**Calculated volume per atom, shear modulus, formation energy and bulk modulus of crystals that contain silicon**

The table below lists the volume per atom, shear modulus, formation energy and bulk modulus of 6 crystals that contain silicon. All values were calculated with LDA in GPAW.

```
crystal            volume per atom (Å³)  shear modulus (GPa)  formation energy (eV/atom)  bulk modulus (GPa)
ZrSi (rock salt)                 18.642                51.06                      -0.759              126.96
SiSe2 (CdI2 type)                20.544                28.74                      -0.368               42.53
SiGeSn2 (Pmm2)                   26.820                34.02                       0.104               60.17
Si7Sn (P-43m)                    21.196                54.22                       0.068               87.13
SiGe3 (P-4m2)                    21.603                54.86                       0.012               79.74
SiSn3O8 (R-3)                     9.794               126.99                      -2.144              254.09
```

The formation energy and the volume per atom tended to rise together: where the formation energy was higher, the volume per atom was usually larger as well. This did not hold for Si7Sn and SiGe3. The formation energy of Si7Sn, 0.068 eV/atom, exceeded that of SiGe3, 0.012 eV/atom, but the volume per atom of Si7Sn was smaller, at 21.196 Å³ against 21.603 Å³. Among these crystals, SiSn3O8 had the lowest formation energy (-2.144 eV/atom) and SiGeSn2 the highest (0.104 eV/atom).